Table of formation energy and band gap for crystals of space group P4/nmm that contain fluorine

Below are 13 crystals of space group P4/nmm that contain fluorine. Their formation energy and band gap come from calculations with PBEsol in SIESTA. Unlike the other columns, the mean atomic mass is not calculated. It is taken from the formula.

```
crystal  mean atomic mass (u)  formation energy (eV/atom)  band gap (eV)
BaAgTeF                 97.95                       -2.07           1.71
CaAgTeF                 73.64                       -1.94           1.48
SrAgTeF                 85.52                       -2.03           1.46
BaCdPF                  74.93                       -1.97           1.11
BaCdAsF                 85.92                       -2.00           1.03
BaScGeF                 68.48                       -1.96           0.57
BaCdSbF                 97.62                       -1.92           0.33
In2PF                   69.90                       -0.81           0.00
In2AsF                  80.89                       -0.85           0.00
In2BiF                 114.40                       -0.82           0.00
In2SbF                  92.60                       -0.82           0.00
BaAlGeF                 63.98                       -1.83           0.00
BaGaGeF                 74.67                       -1.80           0.00
```

3 crystals in the table contain tellurium. Their mean band gap is 1.55 eV. The other crystals have a mean band gap of 0.30 eV. There is a trend in the table. Crystals with a larger band gap tend to have a lower formation energy. CaAgTeF does not fit the trend when compared with BaCdAsF. It has the larger band gap of the two (1.48 eV and 1.03 eV). However, its formation energy is higher (-1.94 eV/atom and -2.00 eV/atom).